For 15 point defects in crystals that contain tungsten, we calculated the distance to the site's neighbours, density of states near the Fermi level and change in volume per atom with PBEsol in the unnamed plane-wave code, and the results are collected in the table below.

\begin{tabular}{lrrrrr}
\hline
crystal & crystal structure & defect & mean distance to neighbours (Å) & DOS within 0.4 eV of the Fermi level (states/eV per atom) & change in volume (\%) \\
\hline
Ru6WMo & P-6m2 & Fe-doped, cell of 24 atoms & 2.67 & 0.971 & -0.77 \\
WMoSi4C6 & P3m1 & B-doped, cell of 48 atoms & 1.74 & 0.317 & -1.33 \\
WB4 & Immm & Si-doped, +1.5\% biaxial strain in the (001) plane, cell of 40 atoms & 2.07 & 0.116 & 0.72 \\
W & Pm-3n & 3.12\% Ti & 2.92 & 0.451 & -0.08 \\
TiW7 & Cmmm & 7.14\% Ta & 2.75 & 0.598 & 0.61 \\
WMoSi4 & Imma & Ge-doped, cell of 36 atoms & 2.64 & 0.128 & 0.48 \\
Ti2WMoSi4 & Pmm2 & 12.5\% Ge, +1.5\% biaxial strain in the (001) plane & 2.78 & 0.444 & 0.90 \\
Ir3W & P6\_3/mmc & Co-doped, cell of 24 atoms & 2.69 & 0.584 & -1.00 \\
WB2 & P6\_3/mmc & Ga-doped, cell of 48 atoms & 1.91 & 0.277 & 2.61 \\
W5Si6Ge4 & Cm & As-doped, cell of 30 atoms & 2.67 & 0.203 & 0.22 \\
TaWMo & I4mm & Ti-doped, cell of 27 atoms & 2.94 & 0.480 & -0.50 \\
CrW4N5 & Amm2 & 20\% O & 2.22 & 0.523 & 2.85 \\
WN & WC type & Ni-doped, cell of 36 atoms & 2.26 & 0.435 & -0.49 \\
Ta2W2Si7Ge & Cm & 3.57\% As & 2.68 & 0.240 & 0.39 \\
VCo2WSi2 & Pmc2\_1 & 25\% Ni & 2.58 & 0.726 & 0.42 \\
\hline
\end{tabular}

No clear relation between density of states near the Fermi level and change in volume per atom is apparent in this table.